# Formation energy and minimum direct gap of crystals of three elements

The formation energy and minimum direct gap listed here for 10 crystals of three elements are calculated values (r2SCAN, GPAW). The mean atomic mass is given by the formula rather than calculated.

| crystal | formation energy (eV/atom) | mean atomic mass (u) | minimum direct gap (eV) |
|---|---|---|---|
| In4As3P (Pmm2) | -0.3938 | 89 | 0.3 |
| Cd2SO (P4/mmm) | -0.7913 | 68 | 1.5 |
| Zn2CdSe3 (Cmc2_1) | -0.8155 | 80 | 1.6 |
| SnCO4 (R-3m) | -0.9348 | 32 | 2.4 |
| TiSnS4 (P-4m2) | -0.9858 | 49 | 0.6 |
| AlBN2 (R3m) | -1.0660 | 16 | 4.7 |
| Zn2CdO3 (P3m1) | -1.4220 | 49 | 0.4 |
| Rb2TeCl6 (Fm-3m) | -1.4905 | 57 | 3.0 |
| KYS2 (R-3m) | -2.2269 | 48 | 3.5 |
| SiGeO4 (Pc) | -2.3137 | 27 | 5.1 |

A higher mean atomic mass generally goes with a smaller minimum direct gap here, though not in every case. The tendency fails for Zn2CdSe3 compared with Zn2CdO3. Its mean atomic mass is higher (80 u against 49 u), but its minimum direct gap is larger (1.6 eV against 0.4 eV).